## Computed values for crystals of three elements: maximum zone-centre phonon frequency without LO shift, minimum direct gap, minimum optical phonon frequency and electronic permittivity

These are my PBE results from Quantum ESPRESSO 7.5 for 12 crystals of three elements, listing the maximum zone-centre phonon frequency without LO shift, minimum direct gap, minimum optical phonon frequency and electronic permittivity of each.

```
crystal           max. phonon at Γ, no LO shift (cm⁻¹)  minimum direct gap (eV)  min. optical phonon at Γ (cm⁻¹)  electronic relative permittivity
SiGeO4 (F-43m)                                  1124.7                     4.11                          -130.56                             2.185
SiGeO4 (I-4)                                     979.8                     4.69                           143.25                             2.485
ZnBe3O4 (Amm2)                                   890.9                     3.59                           109.21                             3.336
Si5SnC6 (P31m)                                   849.3                     2.47                           188.30                             7.607
GaAl3N4 (P-43m)                                  693.1                     3.33                           241.90                             4.898
Li2ZrN2 (P-3m1)                                  616.9                     2.38                           191.07                             7.611
Mg2ZnO3 (P-6m2)                                  566.3                     2.36                           102.47                             3.575
LiRhO2 (R-3m)                                    492.3                     1.36                           115.21                             7.433
Al3As2P (Imm2)                                   408.2                     1.62                            96.33                             9.099
Cs2HfCl6 (Fm-3m)                                 312.9                     4.26                            31.87                             2.695
LaYS3 (P3m1)                                     278.5                     2.25                            78.26                             6.938
Cs2BrCl (R-3m)                                   107.0                     4.44                            42.14                             2.444
```

The minimum direct gap ranges from 1.36 eV for LiRhO2 up to 4.69 eV for SiGeO4 (I-4). In general, the electronic permittivity goes down as the minimum direct gap goes up. Where the minimum direct gap is larger, the electronic permittivity tends to be lower. I'd point to SiGeO4 (I-4) and SiGeO4 (F-43m) as one exception. The minimum direct gap is 4.69 eV for SiGeO4 (I-4) and 4.11 eV for SiGeO4 (F-43m), while the electronic permittivity is 2.485 for SiGeO4 (I-4) and 2.185 for SiGeO4 (F-43m), so the electronic permittivity of SiGeO4 (I-4) is higher despite its larger minimum direct gap. The minimum direct gap of Li2ZrN2 (2.38 eV) is very close to that of Mg2ZnO3 (2.36 eV). Their electronic permittivity is not: I get 7.611 and 3.575. In the table I list imaginary frequencies as negative numbers, so any negative entry means the structure is not stable in this form.